# Calculated mean nearest-neighbour distance, density, formation energy and band gap for crystals of space group Imm2

We calculated the mean nearest-neighbour distance, density, formation energy and band gap of 10 crystals of space group Imm2 with r2SCAN+D3(BJ) in the unnamed code. The table gives the values.

```
crystal	mean nearest-neighbour distance (Å)	density (g/cm³)	formation energy (eV/atom)	band gap (eV)
ReMo3S8	2.39	5.7	-0.9105	0.00
NbMo3S8	2.41	4.8	-1.1112	0.00
VMo3S8	2.38	4.7	-1.0626	0.00
Al5AsP3N	2.25	2.9	-0.7106	1.60
TaMo3S8	2.41	5.5	-1.1120	0.00
AlB3N4	1.49	2.3	-0.9534	2.96
In5AsP3N	2.46	5.3	-0.2280	0.25
Nb3MoS8	2.44	4.6	-1.2178	0.00
BaCaZr2O6	2.17	5.5	-3.6016	4.29
AlGa4P5	2.35	3.8	-0.5625	1.84
```

Across the table, the mean nearest-neighbour distance was generally smaller for crystals whose band gap was larger. Against this tendency, In5AsP3N had a larger band gap than ReMo3S8 (0.25 eV against 0.00 eV) but a mean nearest-neighbour distance that was larger (2.46 Å against 2.39 Å). Averaged over the 5 crystals that contain sulfur, the band gap was 0.00 eV. For the other crystals, the mean was 2.19 eV.